Calculated Young's modulus, Poisson's ratio and formation energy for crystals of space group Cm

The numbers below are calculated, not measured. They give Young's modulus, Poisson's ratio and formation energy for 10 crystals of space group Cm, from SevenNet-l3i5 runs in SevenNet.

| crystal | Young's modulus (GPa) | Poisson's ratio | formation energy (eV/atom) |
|---|---|---|---|
| AlGa6As5P2 | 84.37 | 0.2825 | -0.39 |
| Ga2In4As5P | 67.09 | 0.2890 | -0.27 |
| ScAlGa2N4 | 243.91 | 0.3037 | -0.79 |
| AlGaIn6N8 | 156.47 | 0.3121 | -0.18 |
| Al3In2CuO8 | 139.19 | 0.3417 | -2.13 |
| Al5NiCu | 94.83 | 0.3474 | -0.26 |
| ZnCd4HgTe3Se3 | 33.56 | 0.3540 | -0.47 |
| Al5CuIr | 102.07 | 0.3545 | -0.42 |
| ZnCdHg4Te3Se3 | 32.05 | 0.3578 | -0.29 |
| NbVW2 | 149.90 | 0.3994 | -0.05 |

I looked for a relation between Poisson's ratio and Young's modulus. In this table there isn't a clear one. The 6 crystals that contain aluminium have a mean Young's modulus of 136.81 GPa. The others average 70.65 GPa. The highest Young's modulus in the table belongs to ScAlGa2N4 (243.91 GPa). The lowest belongs to ZnCdHg4Te3Se3 (32.05 GPa).